Computed band gaps, crystals of space group C2/m that contain sulfur

Given: the band gaps of 8 crystals of space group C2/m that contain sulfur, as calculated with PBEsol in FLEUR. A separate method, PBE, was used to relax the structures first. The formula alone fixes the mean atomic mass, so it is not a result of the calculations.

```
crystal    band gap (eV)  mean atomic mass (u)
Rb2LaLuS4           2.31                  76.6
Sn2Te2SeS           0.00                 100.6
Zr2HfSnS8           0.00                  61.3
K2LaLuS4            2.32                  65.0
Na2LaLuS4           2.30                  61.0
GaAuS2              0.00                  82.7
CuSbS2              0.00                  62.4
Cs2LaLuS4           2.14                  88.5
```

Across Na2LaLuS4 2.30 eV, K2LaLuS4 2.32 eV, Rb2LaLuS4 2.31 eV, Cs2LaLuS4 2.14 eV, where one element moves down its group, the band gap shows no steady trend. No clear link between band gap and mean atomic mass appears in these data. For the 4 crystals that contain lanthanum, the mean band gap is 2.27 eV. For the rest it is 0.00 eV.